## Crystals that contain lithium and their calculated mean nearest-neighbour distance, maximum atomic spin moment, density and band gap

The table below collects the mean nearest-neighbour distance, maximum atomic spin moment, density and band gap of 8 crystals that contain lithium, all of which were calculated at the PBE level with VASP 6.6.1.

```
crystal     structure  mean nearest-neighbour distance (Å)  max. spin moment of an atom (μB)  density (g/cm³)  band gap (eV)
LiAg3Ir2O6       C2/m                                 2.06                              0.62             8.57           0.00
Li2NbNi3O8     P6_3mc                                 1.90                              0.73             4.87           0.00
Li2ErIn       Heusler                                 3.02                              2.48             5.81           0.00
Li2CoCl4         Cmmm                                 2.48                              2.52             2.62           0.37
LiMn2S4        spinel                                 2.34                              2.52             3.41           0.00
Li2MgMn3O8       R-3m                                 1.93                              2.79             3.89           0.95
LiFe2AgO4        P2/m                                 1.97                              3.97             4.92           0.00
Li4FeF7         F-43m                                 1.86                              4.19             2.43           1.69
```

At one end of the range of densities stands LiAg3Ir2O6 with 8.57 g/cm³, at the other Li4FeF7 with 2.43 g/cm³. The data suggest that the band gap is generally smaller in crystals whose density is higher. One departure from the trend concerns Li2MgMn3O8 and Li2CoCl4. Although the density of Li2MgMn3O8 is higher, at 3.89 g/cm³ compared with 2.62 g/cm³, its band gap is larger, 0.95 eV against 0.37 eV. A mean density of 5.56 g/cm³ is found for the 4 crystals that contain oxygen, whereas the others reach an average of 3.57 g/cm³. As is usual for PBE, the calculated volumes are likely to be slightly larger than measured values, and the densities correspondingly slightly too low. Some of the crystals considered here exist only on paper, and calculations of this kind do not reveal whether all of them can be made.